The Young's modulus and elastic constant C11 given below were computed for 11 crystals that contain oxygen at the MACE-MPA-0 level, with MACE 0.3.16 used for all runs.

```
crystal                    Young's modulus (GPa)  C11 (GPa)
Zn3CdSiSnO8 (R3m)                           70.5      204.5
LiAgBi2O6 (R32)                             89.1      159.5
BaMgC2O6 (R-3m)                             83.7      173.9
Mg6CdO7 (R-3m)                             231.9      284.1
CrFeO3 (R32)                               160.8      192.0
ZrCdO3 (cubic perovskite)                  123.4      288.2
Al2InCuO4 (P-6m2)                          193.8      270.7
Nb2Cd2O7 (Fd-3m)                           188.9      245.5
BaSrTiPbO6 (F-43m)                         171.3      239.8
MgHgC2O6 (R-3)                              73.6      173.4
GaCuO2 (P-6m2)                              40.0      148.9
```

The highest Young's modulus in the table is found for Mg6CdO7 (231.9 GPa), and the lowest Young's modulus for GaCuO2 (40.0 GPa). A higher elastic constant C11 mostly goes together with a higher Young's modulus in this table. A counterexample is given by Zn3CdSiSnO8 and LiAgBi2O6. Although Zn3CdSiSnO8 has the higher elastic constant C11 (204.5 GPa against 159.5 GPa), a lower Young's modulus is obtained for it (70.5 GPa against 89.1 GPa). Mg6CdO7 and ZrCdO3 have almost the same elastic constant C11 (284.1 GPa and 288.2 GPa), but clearly differ in Young's modulus (231.9 GPa and 123.4 GPa).